## Calculated transverse speed of sound, refractive index, bulk modulus and density of crystals of space group Pm that contain chlorine

Each row of the table is one of 8 crystals of space group Pm that contain chlorine. The columns give the transverse speed of sound, refractive index, bulk modulus and density. These are results of PBEsol calculations in VASP.

| crystal | transverse speed of sound (km/s) | long-wavelength refractive index | bulk modulus (GPa) | density (g/cm³) |
|---|---|---|---|---|
| Ca2BrCl3 | 2.136 | 1.7 | 22 | 2.59 |
| Li4H8Br3ClO4 | 2.467 | 1.7 | 28 | 2.62 |
| K2IClO6 | 1.822 | 1.6 | 19 | 3.07 |
| Ca2Br3Cl | 1.834 | 1.8 | 22 | 3.19 |
| LiCuBrCl | 1.525 | 2.0 | 36 | 3.67 |
| LaScBr4Cl2 | 1.460 | 2.1 | 14 | 4.12 |
| La2BrCl5 | 2.096 | 2.0 | 35 | 4.20 |
| La2Br5Cl | 1.823 | 2.1 | 32 | 5.02 |

The highest density in the table belongs to La2Br5Cl, at 5.02 g/cm³. The lowest belongs to Ca2BrCl3, at 2.59 g/cm³. The refractive index and the density tend to rise together. There may be exceptions. Compare Ca2BrCl3 with K2IClO6. Ca2BrCl3 has a refractive index of 1.7, K2IClO6 one of 1.6. Still, Ca2BrCl3 has a lower density, with 2.59 g/cm³ against 3.07 g/cm³. Group the crystals by whether they contain lanthanum. There are 3 that do, with a mean density of 4.45 g/cm³. The others have a mean density of 3.03 g/cm³.